We consider 6 crystals that contain copper. Their mean nearest-neighbour distance, density of states near the Fermi level, Fermi velocity and density were calculated at the PBEsol level with VASP 6.6.1 and are listed in the table.

```
crystal   structure  mean nearest-neighbour distance (Å)  DOS within 0.2 eV of the Fermi level (states/eV per atom)  mean Fermi velocity (×10⁵ m/s)  density (g/cm³)
AlCuO2          R3m                               1.8240                                                      0.364                             1.2            4.620
VCuSeO         Pmm2                               2.0428                                                      0.559                             2.9            6.027
TiAlCoCu       Pmmm                               2.4958                                                      0.780                             3.3            6.472
Al2CuPt        P4mm                               2.5784                                                      0.334                             8.0            9.121
NiCuAgSn       Pmmm                               2.6528                                                      0.441                             6.8            9.866
AlCuIr2        P3m1                               2.5812                                                      0.811                             2.8           14.599
```

The values of the mean nearest-neighbour distance span a range between AlCuO2, at 1.8240 Å, and NiCuAgSn, at 2.6528 Å. Crystals with a higher density tend to have a larger mean nearest-neighbour distance as well, although the trend is not strict. An example that departs from the trend is AlCuIr2. Its density of 14.599 g/cm³ lies above the 9.866 g/cm³ of NiCuAgSn, yet its mean nearest-neighbour distance is smaller: 2.5812 Å against 2.6528 Å.

Whether each of these crystals can actually be made is not shown by such calculations. Some of them are known only on paper.